# Calculated net spin moment per atom and density of states near the Fermi level of films that contain aluminium

The table lists the net spin moment per atom and density of states near the Fermi level of 12 films that contain aluminium. All values were calculated with PBEsol in Quantum ESPRESSO.

| crystal | crystal structure | film | net moment per atom (μB) | DOS within 0.2 eV of the Fermi level (states/eV per atom) |
|---|---|---|---|---|
| AlCo2Pt(110) | Pmmm | 4.3 Å | 0.85 | 1.337 |
| AlCoCuIr(110) | – | 8 Å, Co at the surface | 0.53 | 1.016 |
| TaMn2Al(110) | Heusler | 6.3 Å | 0.86 | 0.944 |
| AlFe2Co(110) | P4/mmm | 3.9 Å | 1.66 | 0.918 |
| ZnAlGa2Co4(110) | – | 8 Å, Zn at the surface | 0.09 | 0.886 |
| AlCoCuW(110) | P4mm | 3.9 Å | 0.21 | 0.859 |
| Al6Co2NiRu3(10-10) | P-3m1 | 7.1 Å | 0.11 | 0.820 |
| MnAl2Co(110) | P4/mmm | 7.9 Å | 0.70 | 0.813 |
| V2AlFe3(101) | – | 11 Å, Fe at the surface | 0.13 | 0.728 |
| MnAl2Fe(110) | P4/mmm | 4.0 Å | 1.23 | 0.723 |
| MnAlGe(001) | P4/nmm | 11.7 Å | 0.72 | 0.530 |
| MnAl2ReSn2(001) | P-4m2 | 18.3 Å | 0.47 | 0.389 |

We find no clear link between the density of states near the Fermi level and the net spin moment per atom here.